Crystals of two elements and their calculated volume per atom, minimum direct gap and minimum optical phonon frequency

The table below gives volume per atom, minimum direct gap and minimum optical phonon frequency for 6 crystals of two elements. All values were obtained from r2SCAN calculations carried out in the unnamed code.

| crystal | structure | volume per atom (Å³) | minimum direct gap (eV) | min. optical phonon at Γ (cm⁻¹) |
|---|---|---|---|---|
| Sc2S3 | C2/m | 21.36 | 1.7 | 83 |
| SiGe2 | P3m1 | 21.80 | 1.1 | 68 |
| WO3 | P-42_1m | 13.94 | 1.7 | -54 |
| CeO2 | fluorite | 13.39 | 2.3 | 268 |
| Cu3As | ReO3 type | 23.24 | 0.9 | -97 |
| AlN | NiAs type | 8.41 | 5.9 | 196 |

The minimum direct gap and the volume per atom broadly move in opposite directions: a larger minimum direct gap usually goes with a smaller volume per atom. Of all entries, Cu3As shows the largest volume per atom and AlN the smallest, at 23.24 Å³ and 8.41 Å³ respectively. The phonon frequencies listed here follow the usual convention, in which imaginary values are reported as negative numbers. A structure with such a frequency is not stable in this form.